**Crystals that contain iridium: volume per atom and density of states near the Fermi level**

Below you'll find the volume per atom and density of states near the Fermi level of 17 crystals that contain iridium. Everything was calculated in VASP at the r2SCAN level.

| crystal | structure | volume per atom (Å³) | DOS within 0.2 eV of the Fermi level (states/eV per atom) |
|---|---|---|---|
| CoIrSi4 | P4/mmm | 13.790 | 0.3 |
| Al2CuIrRu2 | P4/mmm | 13.127 | 1.0 |
| Ni3IrSi4 | Pm | 12.606 | 0.3 |
| Cu5IrWMo | Amm2 | 13.086 | 0.6 |
| Al4Ni2CuIr | Pmm2 | 12.497 | 0.3 |
| Co3IrMo4 | Pmm2 | 13.290 | 0.9 |
| Ir2N | antifluorite | 12.730 | 0.6 |
| PaIr3 | Cu3Au type | 16.836 | 0.4 |
| MnGa4Ir3 | Im-3m | 13.937 | 0.6 |
| NiIr2 | CdI2 type | 13.207 | 1.2 |
| Pd2Ir3RuSi3 | Amm2 | 14.162 | 0.7 |
| AlIr | R-3m | 14.064 | 0.5 |
| Al4CoPtIr2 | Cmmm | 13.223 | 0.2 |
| IrRuSiGe | P2_1 | 14.294 | 0.7 |
| IrPbAsP | P3m1 | 25.068 | 0.4 |
| MgIr2Si | Heusler | 13.371 | 0.3 |
| Ni3IrRu4 | Fmm2 | 12.659 | 1.2 |

IrPbAsP has the largest volume per atom here, 25.068 Å³. At the other end is Al4Ni2CuIr, with 12.497 Å³. Between volume per atom and density of states near the Fermi level there's no clear relation in this table. The volume per atom of Al2CuIrRu2 is 13.127 Å³, that of Al4CoPtIr2 is 13.223 Å³, so hardly any difference. Their density of states near the Fermi level, though, is 1.0 states/eV per atom versus 0.2 states/eV per atom.